### The net spin moment per atom and work function of films with (001) faces as calculated

Below are 9 films with (001) faces with their net spin moment per atom and work function. All values are calculated, with PBE in the unnamed plane-wave code.

| crystal | crystal structure | film | net moment per atom (μB) | work function (eV) |
|---|---|---|---|---|
| Fe2TeO6(001) | P4_2/mnm | 13.4 Å | 0.81 | 5.36 |
| Ni2Cu3Au(001) | – | 13 Å, Ni at the surface | 0.18 | 5.04 |
| MnSn2Te6(001) | – | 8 Å, Sn at the surface | 0.32 | 4.94 |
| Ni(001) | fcc | 21.1 Å | 0.65 | 4.92 |
| Cr3Te4(001) | C2/m | 6.1 Å | 0.80 | 4.78 |
| Fe3Ni4(001) | C2/m | 17.4 Å | 1.51 | 4.57 |
| Fe5Ni7Cu2(001) | – | 9 Å, Cu at the surface | 1.31 | 4.53 |
| FeSb2(001) | – | 8 Å, Fe at the surface | 0.55 | 4.29 |
| CrCoSi2(001) | P2_1 | 9.1 Å | 0.44 | 3.92 |

Knowing the work function of a crystal in this table tells little about its net spin moment per atom. The 4 crystals that contain iron have a mean net spin moment per atom of 1.04 μB, the others one of 0.48 μB.